## Calculated values of ionisation energy, minimum direct gap and electron affinity for sheets that contain selenium

Using VASP, r2SCAN+D4 calculations were carried out for 8 sheets that contain selenium. The table holds their calculated ionisation energy, minimum direct gap and electron affinity. The geometries came from an earlier relaxation with r2SCAN+D3(BJ).

\begin{tabular}{lrrrr}
\hline
crystal & form & ionisation energy (eV) & minimum direct gap (eV) & electron affinity (eV) \\
\hline
Sb2Se3 & 2 layers & 5.34 & 0.51 & 4.855 \\
Sb4Te3Se3 & 2 layers & 5.06 & 0.55 & 4.520 \\
BiSbTe2Se & 2 layers & 5.14 & 0.74 & 4.421 \\
Bi2TeSe2 & 3 layers & 5.80 & 1.05 & 4.749 \\
BiSbTeSe2 & single layer & 5.79 & 1.35 & 4.650 \\
In4Se3S & 2 layers & 5.99 & 1.63 & 4.382 \\
GaSe & 3 layers & 5.53 & 1.84 & 3.696 \\
TeSeO6 & 2 layers & 9.55 & 3.24 & 6.543 \\
\hline
\end{tabular}

Across the table, the minimum direct gap ranged from 0.51 eV for Sb2Se3 to 3.24 eV for TeSeO6. Crystals with a larger minimum direct gap mostly had a higher ionisation energy as well. An exception appeared between GaSe and Bi2TeSe2. The minimum direct gap was 1.84 eV for GaSe and 1.05 eV for Bi2TeSe2, but the ionisation energy was 5.53 eV and 5.80 eV, so the ionisation energy of GaSe was lower. For the 4 entries that contain antimony, the mean minimum direct gap came to 0.79 eV. For the others it came to 1.94 eV.